### Table of calculated substitution energy, change in volume per atom and distance to the site's neighbours for lead-doped crystals

The substitution energy, change in volume per atom and distance to the site's neighbours reported here for 11 lead-doped crystals are calculated values. They were obtained with the unnamed code, using PBEsol.

| crystal | crystal structure | defect | substitution energy (eV) | change in volume (%) | mean distance to neighbours (Å) |
|---|---|---|---|---|---|
| Ti5Sn3 | P6_3/mcm | Pb-doped, cell of 32 atoms | 0.906 | 0.4 | 2.93 |
| Zr5Ga3O | P6_3/mcm | Pb-doped, cell of 36 atoms | 2.200 | 1.1 | 2.83 |
| GaCo | CsCl type | Pb-doped, cell of 32 atoms | 2.985 | 2.9 | 2.56 |
| In7As6P | R3 | Pb-doped, cell of 28 atoms | 1.201 | 1.6 | 2.76 |
| CaP | P-62m | Pb-doped, cell of 36 atoms | 2.451 | 2.5 | 2.59 |
| InCuTe2 | I-42d | Pb-doped, cell of 32 atoms | 0.729 | 1.2 | 3.01 |
| Ba2SnO4 | I4/mmm | Pb-doped, cell of 35 atoms | 2.743 | 1.5 | 2.15 |
| In | I4/mmm | Pb-doped, cell of 27 atoms | 0.025 | 0.5 | 3.34 |
| Pd9Sn2Bi | P4/mmm | Pb-doped, cell of 24 atoms | 0.981 | 0.8 | 2.84 |
| InAgO2 | R-3m | Pb-doped, cell of 28 atoms | 1.970 | 2.5 | 2.27 |
| TaNbC2 | Pmma | Pb-doped, cell of 32 atoms | 7.878 | 2.1 | 2.34 |

Where the substitution energy is higher, the distance to the site's neighbours is mostly smaller. An exception to this trend is Pb-doped GaCo: its substitution energy is higher than that of Pb-doped InAgO2 (2.985 eV vs 1.970 eV), yet its distance to the site's neighbours is larger (2.56 Å vs 2.27 Å). Of the crystals listed, Pb-doped TaNbC2 has the highest substitution energy (7.878 eV) and Pb-doped In the lowest substitution energy (0.025 eV). Averaged over the 4 crystals that contain indium, the substitution energy is 0.981 eV. For the other crystals, the average is 2.878 eV.

The defects considered carry no charge, and the pure elements were taken as the reservoirs for exchanged atoms.